Computed minimum direct gap, ionisation energy and electron affinity for films that contain bromine

Below are 11 films that contain bromine. The minimum direct gap, ionisation energy and electron affinity in the table come from PBE0@PBE calculations run in GPAW. The crystal structures were relaxed with r2SCAN beforehand, and these calculations use those geometries.

```
crystal         crystal structure    film  minimum direct gap (eV)  ionisation energy (eV)  electron affinity (eV)
Rb2SnBr6(111)               Fm-3m  12.3 Å                     3.33                   7.589                     4.3
Cs2SnBr6(111)               Fm-3m  12.5 Å                     3.47                   7.519                     4.1
PbSbS2Br(100)                C2/m  13.7 Å                     2.39                   6.193                     3.8
Mg4PBr5(10-10)              P-62m   6.8 Å                     4.35                   6.751                     2.6
CsCdBr3(10-10)           P6_3/mmc  19.8 Å                     4.88                   6.965                     2.1
RbBrO3(11-20)                 R3m   9.2 Å                     6.58                   8.121                     1.5
BaBr2(001)                   Pnma   9.9 Å                     6.49                   7.804                     1.4
RbBr(110)               rock salt   7.4 Å                     5.39                   6.583                     1.2
H4BrN(110)                  P-43m  11.2 Å                     5.68                   6.849                     1.2
SrBrF(100)                 P4/nmm   8.3 Å                     6.12                   7.242                     1.1
K2HBrO(100)                P2_1/m  12.6 Å                     5.67                   6.229                     0.6
```

The extremes of the minimum direct gap are RbBrO3(11-20) at 6.58 eV and PbSbS2Br(100) at 2.39 eV. The minimum direct gap and the electron affinity tend to move in opposite directions in this table. RbBrO3(11-20) and K2HBrO(100) go against this: the minimum direct gap of RbBrO3(11-20) is larger (6.58 eV against 5.67 eV), yet its electron affinity is larger (1.5 eV against 0.6 eV).